The table below lists the elastic constant C33, elastic constant C11 and volume per atom of 11 crystals that contain lithium, all of which I calculated with PET-MAD-S 1.6 in UPET.

| crystal | structure | C33 (GPa) | C11 (GPa) | volume per atom (Å³) |
|---|---|---|---|---|
| LiAl2AgSe4 | I-4 | 60.0 | 63.6 | 23.932 |
| LiBeSb | P6_3/mmc | 45.0 | 143.4 | 19.708 |
| LiSbS2 | R-3m | 68.1 | 92.6 | 20.363 |
| Li5As | R32 | 46.1 | 21.4 | 16.471 |
| LiCuBrF | R3m | 65.0 | 42.6 | 17.664 |
| LiIn2Cu3 | P-3m1 | 132.5 | 70.4 | 17.962 |
| Li4BN2Cl | P4/mmm | 0.3 | 63.0 | 17.256 |
| LiGa2 | P6/mmm | 52.1 | 132.7 | 16.715 |
| Li2WPbO6 | P4/m | 399.6 | 192.9 | 12.002 |
| RbLiAu2 | P4/mmm | 87.2 | 31.0 | 23.116 |
| LiAl2AgTe4 | I-4 | 49.3 | 50.5 | 30.241 |

Knowing the elastic constant C11 of a crystal in this table tells little about its volume per atom. Of the crystals listed, LiAl2AgTe4 has the largest volume per atom, 30.241 Å³, and Li2WPbO6 the smallest, 12.002 Å³.